### Crystals that contain sulfur: maximum zone-centre phonon frequency without LO shift and shear modulus

Here are 15 crystals that contain sulfur together with their maximum zone-centre phonon frequency without LO shift and shear modulus. These values are calculated, not measured: the method is Stillinger-Weber, and the program is LAMMPS 22 Jul 2025.

```
crystal       structure  max. phonon at Γ, no LO shift (cm⁻¹)  shear modulus (GPa)
Zn5Cd3S8           P3m1                                   456                 35.5
Zn7CdTe2S6         P3m1                                   446                 37.2
Zn4TeSeS2            Cm                                   439                 34.7
Zn2Hg2SeS3           Pm                                   434                 24.3
Zn6Se5S              Cm                                   432                 29.7
Zn4TeSe2S           I-4                                   415                 33.3
Zn5Te3S2            R3m                                   413                 34.0
Cd5Hg2S7            R3m                                   380                 36.0
Zn2Hg6Te6SeS        R3m                                   378                 16.5
CdHgS2           Pmn2_1                                   371                 32.4
Cd4TeSe2S          Pmm2                                   364                 28.6
Cd6Te3SeS2         P31m                                   340                 25.6
Hg6Se5S              R3                                   328                 19.6
Hg4Te2SeS         P-42m                                   323                 16.6
Hg6Te4SeS          C222                                   319                 15.9
```

The highest maximum zone-centre phonon frequency without LO shift in the table belongs to Zn5Cd3S8 (456 cm⁻¹). The lowest belongs to Hg6Te4SeS (319 cm⁻¹). In most rows, the shear modulus is higher when the maximum zone-centre phonon frequency without LO shift is higher. This is a tendency rather than a strict rule. An exception appears with Zn2Hg2SeS3 and Cd5Hg2S7. Although Zn2Hg2SeS3 has the higher maximum zone-centre phonon frequency without LO shift (434 cm⁻¹ against 380 cm⁻¹), its shear modulus of 24.3 GPa is lower than the 36.0 GPa of Cd5Hg2S7. Compare Zn4TeSeS2 and Zn2Hg2SeS3. Their maximum zone-centre phonon frequency without LO shift is nearly the same (439 cm⁻¹ and 434 cm⁻¹), but their shear modulus differs clearly: 34.7 GPa against 24.3 GPa. Calculations like these do not show whether all of these crystals can be made, and some of them exist only on paper.